**Calculated bulk modulus, volume per atom, elastic constant C11 and longitudinal speed of sound of crystals that contain indium**

The table lists the calculated bulk modulus, volume per atom, elastic constant C11 and longitudinal speed of sound of 14 crystals that contain indium. All values were obtained with MACE-MPA-0 in MACE.

| crystal | structure | bulk modulus (GPa) | volume per atom (Å³) | C11 (GPa) | longitudinal speed of sound (km/s) |
|---|---|---|---|---|---|
| Sc3AlInN5 | R3m | 200.2 | 11.198 | 391.7 | 8.354 |
| Sc2InN3 | P-3m1 | 175.2 | 12.003 | 375.3 | 7.486 |
| Zn2Al3InO8 | R-3m | 171.5 | 10.655 | 291.1 | 7.469 |
| ScIn3O6 | R32 | 157.0 | 12.941 | 264.7 | 6.248 |
| Y2AlInN4 | P-4m2 | 126.5 | 15.021 | 226.8 | 6.167 |
| AlIn2N3 | I-4m2 | 136.8 | 13.955 | 233.1 | 6.068 |
| AlIn5P6 | P-4m2 | 72.5 | 25.587 | 122.7 | 5.171 |
| Ga4InSbP4 | R3m | 66.3 | 23.710 | 109.3 | 4.957 |
| InP | zinc blende | 68.8 | 26.720 | 92.9 | 4.856 |
| Eu2Al3In | R-3m | 45.8 | 23.381 | 102.5 | 4.193 |
| Ca2LiIn | Heusler | 25.2 | 29.245 | 39.8 | 4.142 |
| InCuPt2 | P4/mmm | 162.0 | 15.857 | 231.4 | 4.021 |
| Ga2InSbAs2 | I-4m2 | 51.2 | 27.834 | 89.4 | 4.016 |
| InNi2AuSb | P3m1 | 105.8 | 17.468 | 157.4 | 3.877 |

In general, a higher longitudinal speed of sound is accompanied by a higher elastic constant C11. One deviation from the trend is found when Ga4InSbP4 is compared with InCuPt2: with a higher longitudinal speed of sound (4.957 km/s against 4.021 km/s), Ga4InSbP4 nevertheless has an elastic constant C11 that is lower (109.3 GPa against 231.4 GPa). Averaged over the 3 crystals that contain scandium, the longitudinal speed of sound is 7.363 km/s. For the other crystals, the average is 4.994 km/s. The longitudinal speed of sound is highest for Sc3AlInN5 (8.354 km/s) and lowest for InNi2AuSb (3.877 km/s).